## The gap between filled and empty levels and maximum atomic spin moment of point defects in crystals that contain oxygen

What follows is a set of 8 point defects in crystals that contain oxygen, with the gap between filled and empty levels and maximum atomic spin moment of each worked out by calculation with PBE in GPAW.

| crystal | crystal structure | defect | gap between filled and empty levels (eV) | max. spin moment of an atom (μB) |
|---|---|---|---|---|
| BaTiO3 | Amm2 | Fe-doped, +0.5% biaxial strain in the (001) plane, cell of 30 atoms | 0.76 | 3.1 |
| ZrP2H2O6 | – | P vacancy, sheet, cell of 32 atoms | 0.59 | 0.3 |
| SiGeN2O | Cm | 16.7% Bi | 0.23 | 0.2 |
| InCuO2 | R-3m | Cu-on-In antisite, −2% biaxial strain in the (0001) plane, cell of 28 atoms | 0.20 | 0.7 |
| Rb3NbO8 | I-42m | Rb vacancy (8-fold site), cell of 23 atoms | 0.00 | 0.1 |
| Zr2SiGeO8 | I-4 | Zr vacancy (site 1 of 2), cell of 23 atoms | 0.00 | 0.5 |
| CrFeO3 | R-3 | Cr vacancy, cell of 39 atoms | 0.00 | 3.8 |
| Mg4SiGeO8 | P3m1 | 25% Ag | 0.00 | 0.4 |

In this table, the maximum atomic spin moment does not rise or fall in any consistent way with the gap between filled and empty levels.